### Calculated elastic constant C33, longitudinal speed of sound and elastic constant C12 of crystals that contain aluminium

Below are the elastic constant C33, longitudinal speed of sound and elastic constant C12 of 14 crystals that contain aluminium, obtained from PET-OMat-S calculations in UPET 0.3.1.

```
crystal      structure  C33 (GPa)  longitudinal speed of sound (km/s)  C12 (GPa)
YAl2InN4         P-42m      203.9                                 6.8      109.3
AlRhRuMo          P4mm      295.9                                 6.2      116.0
TiAlWC           P-3m1      311.5                                 6.1       70.4
AlGaNiRu          P4mm      280.5                                 5.8      130.7
Al4CuIr         P4/mmm      239.9                                 5.5       33.7
AlCuRh            P3m1      289.4                                 5.4      100.5
Al6Co3AgIr2      P-3m1      274.7                                 5.3      127.9
Al4Ga3As2N5        R3m       91.6                                 5.1       58.2
Al3NiPtIr         P4mm      214.7                                 5.1      142.2
Al2CuAsSe2       I-4m2       91.4                                 5.0       29.6
ScAlBi2O6           R3      168.1                                 4.9      112.2
Mn6AlSn          P-6m2      190.2                                 4.7       61.3
Al3Ga2Sb4P         R3m      105.9                                 4.6       31.3
AlGaBiP           P3m1       99.4                                 3.8       34.7
```

Ordered by elastic constant C33, the crystals fall roughly into the same order of longitudinal speed of sound. One departure from this trend concerns AlCuRh and YAl2InN4. Although the elastic constant C33 of AlCuRh is higher (289.4 GPa versus 203.9 GPa), its longitudinal speed of sound is lower (5.4 km/s versus 6.8 km/s). The 4 crystals that contain gallium have a mean longitudinal speed of sound of 4.8 km/s, the others one of 5.5 km/s.